**A data brief on sulfur-doped crystals: gap between filled and empty levels and maximum atomic spin moment**

We calculated the gap between filled and empty levels and maximum atomic spin moment of 11 sulfur-doped crystals with HSE06@PBE, using GPAW 26.7.0. The results are summarized in the table. Before these calculations, all structures were relaxed with PBEsol.

| crystal | crystal structure | defect | gap between filled and empty levels (eV) | max. spin moment of an atom (μB) |
|---|---|---|---|---|
| CsBrF4 | Immm | S-doped, cell of 24 atoms | 3.2 | 0.4 |
| MgF2 | P4_2/mnm | S-doped, −1% biaxial strain in the (001) plane, cell of 24 atoms | 2.5 | 0.5 |
| CsHClF | Ima2 | S-doped, cell of 32 atoms | 2.1 | 0.4 |
| AlH6ClO4 | C2/c | S-doped, cell of 48 atoms | 2.1 | 0.5 |
| Si2N2O | Cmc2_1 | S-doped, cell of 30 atoms | 2.0 | 0.2 |
| BaClF | P4/nmm | S-doped, cell of 24 atoms | 1.9 | 0.4 |
| Rb2ICl | P4/mmm | S-doped, cell of 32 atoms | 1.6 | 0.4 |
| Cs2PdBr4 | P4/mmm | S-doped, cell of 28 atoms | 1.5 | 0.4 |
| Si3N4 | P31c | S-doped, cell of 28 atoms | 1.5 | 0.2 |
| Si2GeN4 | Pm | S-doped, cell of 28 atoms | 1.4 | 0.1 |
| CsI3 | Pnma | S-doped, cell of 32 atoms | 0.9 | 0.2 |

In most cases, a crystal whose gap between filled and empty levels is larger also has a larger maximum atomic spin moment. Compare S-doped Si2N2O with S-doped Cs2PdBr4: the gap between filled and empty levels is 2.0 eV for S-doped Si2N2O and 1.5 eV for S-doped Cs2PdBr4, so S-doped Si2N2O has the larger gap between filled and empty levels. Its maximum atomic spin moment, however, is smaller, 0.2 μB against 0.4 μB.